For 6 crystals of four elements we compute the effective electron mass and band gap with PBEsol+D3(BJ), using GPAW, and collect the results in the table below. The crystal structures used here come from an earlier relaxation with HSE06.

<table>
<tr><th>crystal</th><th>electron mass (mₑ)</th><th>band gap (eV)</th></tr>
<tr><td>SrAlGaS4 (P4/nbm)</td><td>0.40</td><td>2.55</td></tr>
<tr><td>ZnAgAsO4 (I-4)</td><td>0.40</td><td>1.00</td></tr>
<tr><td>ZnAgPO4 (I-4)</td><td>0.50</td><td>1.63</td></tr>
<tr><td>Al2CuAgTe4 (I-42m)</td><td>0.09</td><td>0.52</td></tr>
<tr><td>AgHgSCl (Pmma)</td><td>0.34</td><td>1.31</td></tr>
<tr><td>Zn3SiGe2P6 (C2)</td><td>0.18</td><td>0.30</td></tr>
</table>

The effective electron mass and the band gap largely move together: where the effective electron mass is larger, the band gap is usually larger too. One exception concerns ZnAgAsO4 and AgHgSCl: ZnAgAsO4 has the larger effective electron mass, 0.40 mₑ compared with 0.34 mₑ, but its band gap, 1.00 eV, is smaller than the 1.31 eV of AgHgSCl. The effective electron mass spans a range from 0.09 mₑ for Al2CuAgTe4 to 0.50 mₑ for ZnAgPO4.